Young's modulus and minimum optical phonon frequency across a set of crystals that contain selenium

We have now calculated the Young's modulus and minimum optical phonon frequency for 16 crystals that contain selenium, using Stillinger-Weber in LAMMPS, and the results are collected in the table.

| crystal | structure | Young's modulus (GPa) | min. optical phonon at Γ (cm⁻¹) |
|---|---|---|---|
| Zn3Cd2Te2Se3 | R3m | 69.1 | 34 |
| Zn3Cd5SeS7 | R3m | 99.2 | 32 |
| Hg5TeSe4 | I-4m2 | 46.2 | 33 |
| Zn3Cd2Te4Se | R3m | 57.1 | 32 |
| Cd2TeSe | R3m | 62.3 | 63 |
| Zn3HgSe4 | P-4m2 | 64.8 | 52 |
| Zn4HgTe2Se3 | R3m | 67.6 | 31 |
| Hg5Se4S | I-4m2 | 52.8 | 36 |
| Hg2SeS | Pmc2_1 | 57.1 | 48 |
| Zn2Cd2TeSe3 | Fmm2 | 77.2 | 99 |
| HgCdSe2 | P-4m2 | 63.8 | 82 |
| CdHg2Se3 | Cm | 59.1 | 53 |
| Cd3SeS2 | I-4m2 | 93.1 | 95 |
| Cd5Hg3SeS7 | P3m1 | 84.0 | 26 |
| Zn4CdTe4Se | Imm2 | 59.8 | 49 |
| Zn6Te2Se3S | P3m1 | 91.0 | 36 |

Put side by side, the minimum optical phonon frequency and Young's modulus values show no clear pattern. Of the crystals in the table, Zn2Cd2TeSe3 has the highest minimum optical phonon frequency, at 99 cm⁻¹, and Cd5Hg3SeS7 the lowest, at 26 cm⁻¹.